Collected here are 11 zinc-doped crystals together with their distance to the site's neighbours, substitution energy and change in volume per atom, as calculated in UPET with PET-MAD-S 1.6.

```
crystal        crystal structure                      defect  mean distance to neighbours (Å)  substitution energy (eV)  change in volume (%)
LaGa2PtIr                   Cmme  Zn-doped, cell of 30 atoms                           2.5389                      0.86                   0.1
AlGaIn2Sb4                  P3m1  Zn-doped, cell of 32 atoms                           2.6189                      0.19                  −1.6
Li5Al4                      C2/m  Zn-doped, cell of 72 atoms                           2.9077                     −0.18                  −0.3
Al3Ga3SbAs3P2               P31m  Zn-doped, cell of 36 atoms                           2.4473                      0.45                  −0.1
Al3GaP2N2                   P3m1  Zn-doped, cell of 32 atoms                           2.1166                      0.39                  −0.4
In6SbP5                       Pm  Zn-doped, cell of 24 atoms                           2.4169                      0.32                  −2.3
CaHgBi              half-Heusler  Zn-doped, cell of 24 atoms                           3.0199                      0.10                  −1.0
SrTe                   rock salt  Zn-doped, cell of 32 atoms                           3.1437                      4.21                  −0.2
Al2Ga3As2P3                  R3m  Zn-doped, cell of 30 atoms                           2.4006                      0.62                  −0.2
NbAl3                     I4/mmm  Zn-doped, cell of 36 atoms                           2.8032                      0.42                  −0.3
Al4Ni3Pt                    Cmmm  Zn-doped, cell of 32 atoms                           2.7340                      1.74                  −0.2
```

The largest change in volume per atom belongs to Zn-doped LaGa2PtIr (0.1 %) and the smallest to Zn-doped In6SbP5 (−2.3 %). The change in volume per atom and the substitution energy largely go together: a larger change in volume per atom usually comes with a higher substitution energy. One exception is Zn-doped Li5Al4, which has a larger change in volume per atom than Zn-doped In6SbP5 (−0.3 % against −2.3 %) but a lower substitution energy (−0.18 eV against 0.32 eV). Among the crystals, 3 contain antimony. Their change in volume per atom averages −1.3 %, while that of the others averages −0.3 %. Each defect is neutral, and its energy assumes that atoms are exchanged with the pure elements.